# Computed distance to the site's neighbours and change in volume per atom for point defects in crystals that contain cobalt

The distance to the site's neighbours and change in volume per atom of 11 point defects in crystals that contain cobalt are given below. Each value is a calculated result. The calculations used PET-OMAD-S in UPET 0.3.1.

```
crystal,crystal structure,defect,mean distance to neighbours (Å),change in volume (%)
CoSi2,fluorite,"Re-doped, cell of 24 atoms",2.3209,1.1
CoNiSi4,R-3m,"Ga-doped, cell of 24 atoms",2.3664,0.8
CoNi3Si8,I4/mmm,"As-doped, cell of 24 atoms",2.3791,1.8
TiTaCo6,P4/mmm,"Mo-doped, cell of 32 atoms",2.4935,-0.5
Co2NiS4,spinel,"Sn-doped, cell of 28 atoms",2.4946,4.7
Co3NiSi4,R3,12.5% Al,2.5518,1.1
CoNiSi2,Pmn2_1,"25% Sb, −1.5% biaxial strain in the (100) plane",2.5747,9.3
Al2Co,P2/m,"Hg-doped, cell of 24 atoms",2.7286,1.8
ZrCo2,cubic Laves,"Nb-doped, cell of 24 atoms",2.8144,-0.8
Ti3Co2NiSi3,Amm2,"Hf-doped, cell of 36 atoms",2.8357,1.0
Hf4CoIr3Sb4,P-43m,"Te-doped, cell of 24 atoms",2.9537,0.2
```

Of all crystals here, CoNiSi2 with 25% Sb has the largest change in volume per atom. Its value is 9.3 %. The smallest change in volume per atom is that of Nb-doped ZrCo2, at -0.8 %. In this table, the distance to the site's neighbours and the change in volume per atom show no clear relation. Compare Mo-doped TiTaCo6 with Sn-doped Co2NiS4. Their distances to the site's neighbours are close, 2.4935 Å and 2.4946 Å. Their changes in volume per atom are not, -0.5 % and 4.7 %.